## Calculated band gaps for crystals of space group R-3

Here we look at 10 crystals of space group R-3. Their band gaps were calculated with r2SCAN in Quantum ESPRESSO and are given in the table. The geometries were not relaxed in this step, but earlier with PBEsol. Note for the mean atomic mass: it comes from the formula alone, not from the calculations.

\begin{tabular}{lrr}
\hline
crystal & band gap (eV) & mean atomic mass (u) \\
\hline
Cu2IrReN6 & 0.00 & 59.0 \\
LiTaO3 & 4.62 & 47.2 \\
FeCo3S8 & 0.00 & 40.8 \\
CdPtH6 & 1.29 & 39.2 \\
YAlO3 & 5.41 & 32.8 \\
Na8HfO6 & 3.23 & 30.6 \\
CaCdC2O6 & 4.11 & 27.3 \\
MgTiO3 & 4.20 & 24.0 \\
Li8HfO6 & 5.76 & 22.0 \\
MgSiO3 & 6.82 & 20.1 \\
\hline
\end{tabular}

Averaged over the 7 crystals that contain oxygen, the band gap is 4.88 eV. For the rest it is 0.43 eV. As a rule of thumb for this table, the band gap is smaller in crystals whose mean atomic mass is higher. The tendency does not hold everywhere. Compare LiTaO3 and Na8HfO6: the mean atomic mass is 47.2 u for LiTaO3 and 30.6 u for Na8HfO6, while the band gap is 4.62 eV for LiTaO3 and 3.23 eV for Na8HfO6, so the band gap of LiTaO3 is larger.